# Computed lattice parameter a and formation energy across crystals with the rutile structure

Using LDA in SIESTA 5.4.2, the lattice parameter a and formation energy were calculated for 7 crystals with the rutile structure, and the results are tabulated below.

```
crystal   a (Å)  formation energy (eV/atom)
PbS2     6.2311                     -0.0177
GeS2     5.7684                     -0.1812
SnS2     6.0456                     -0.3493
SiS2     5.5285                     -0.5885
WO2      4.9243                     -2.3422
ZnF2     4.6177                     -2.6145
MgF2     4.5594                     -3.8749
```

As a tendency, a larger lattice parameter a goes with a higher formation energy. SnS2 and GeS2 run against this: SnS2 has the larger lattice parameter a (6.0456 Å against 5.7684 Å), yet its formation energy is lower, -0.3493 eV/atom against -0.1812 eV/atom.